# Surface energy and mean nearest-neighbour distance across a set of films that contain magnesium

Below are the surface energy and mean nearest-neighbour distance of 10 films that contain magnesium. All values come from calculations with PET-OMAD-S in UPET 0.3.1.

```
crystal           crystal structure    film  surface energy (J/m²)  mean nearest-neighbour distance (Å)
CaMgC2N4(010)                  C2/m   6.9 Å                   0.61                                1.480
MgV2O6(010)                    C2/m   5.2 Å                   0.43                                1.719
MgO(11-20)                 P6_3/mmc   5.3 Å                   1.28                                1.991
MgSnN2(11-20)                 P-6m2   5.6 Å                   1.15                                2.101
Mg2GeSe3(11-20)               P-3m1   7.9 Å                   0.51                                2.563
MgZn2Te3(100)                  Imm2   8.7 Å                   0.31                                2.620
Mg2Sn2As3(11-20)                R3m  10.1 Å                   0.49                                2.647
Mg6SiGe2(001)                  Immm  20.2 Å                   0.83                                2.731
YMgGa(10-10)                  P-62m   6.2 Å                   1.26                                2.793
MgAg3(100)                   I4/mmm   8.2 Å                   1.13                                2.832
```

At 1.28 J/m², the surface energy of MgO(11-20) is the highest in the set. That of MgZn2Te3(100), 0.31 J/m², is the lowest. In this table, the surface energy and the mean nearest-neighbour distance show no clear relation. Nearly equal in surface energy, at 1.28 J/m² and 1.26 J/m², MgO(11-20) and YMgGa(10-10) still differ clearly in mean nearest-neighbour distance, at 1.991 Å and 2.793 Å.